**A table of lattice parameter c, mean nearest-neighbour distance and formation energy for crystals of the WC type that contain cobalt**

What this table holds is the lattice parameter c, mean nearest-neighbour distance and formation energy of 10 crystals of the WC type that contain cobalt. None of it is measured: every value comes from PET-OMat-S calculations run in UPET.

```
crystal  c (Å)  mean nearest-neighbour distance (Å)  formation energy (eV/atom)
AlCo      3.81                                 2.47                     -0.3264
CoP       2.50                                 2.30                     -0.3453
CoNi      4.05                                 2.48                      0.0044
CoCu      4.23                                 2.49                      0.1502
FeCo      3.93                                 2.41                      0.0697
CoAg      4.58                                 2.71                      0.4410
CoPt      4.26                                 2.64                     -0.0332
CoRh      4.17                                 2.59                      0.0421
TiCo      3.93                                 2.55                     -0.0500
CoPd      4.25                                 2.63                      0.0952
```

The lattice parameter c and the formation energy go the same way on the whole, in that the larger the one, the higher the other, as a rule rather than without fail. The tendency does not hold for every pair. CoPt has the larger lattice parameter c (4.26 Å against 3.93 Å for FeCo), yet its formation energy of -0.0332 eV/atom is lower than that of FeCo, at 0.0697 eV/atom. If you run down the column, CoAg has the highest formation energy at 0.4410 eV/atom, and CoP has the lowest at -0.3453 eV/atom. For CoNi 0.0044 eV/atom, CoPd 0.0952 eV/atom, CoPt -0.0332 eV/atom, where one element moves down a group and nothing else changes, the formation energy is not monotonic.